For 9 point defects in crystals that contain hafnium, the table lists maximum shift of a host atom and gap between filled and empty levels. These are calculated values, obtained with PBEsol in GPAW.

| crystal | crystal structure | defect | max. shift of a host atom (Å) | gap between filled and empty levels (eV) |
|---|---|---|---|---|
| HfSeS | – | Hf vacancy (next to 4 S and 2 Se), sheet, cell of 26 atoms | 1.60 | 1.4 |
| HfSiC2 | R3m | C-on-Si antisite, cell of 28 atoms | 0.28 | 0.9 |
| Zr2HfS6 | P-3m1 | S interstitial, cell of 37 atoms | 1.47 | 0.5 |
| HfSi4GeN8 | I-4 | Ge-on-Si antisite, cell of 28 atoms | 0.22 | 2.3 |
| HfTe2 | – | Te vacancy, sheet, cell of 35 atoms | 0.40 | 0.0 |
| Zr3HfO8 | I-42m | Hf-on-Zr antisite (site 2 of 2), cell of 24 atoms | 0.02 | 4.2 |
| ZrHfSe4 | I-4m2 | Hf vacancy, cell of 29 atoms | 0.19 | 0.0 |
| HfTeSe | – | Te vacancy, sheet, cell of 35 atoms | 0.39 | 0.0 |
| HfPdSi | Pnma | Pd-on-Si antisite, cell of 24 atoms | 0.15 | 0.0 |

The gap between filled and empty levels and the maximum shift of a host atom seem to vary quite independently of each other in these crystals.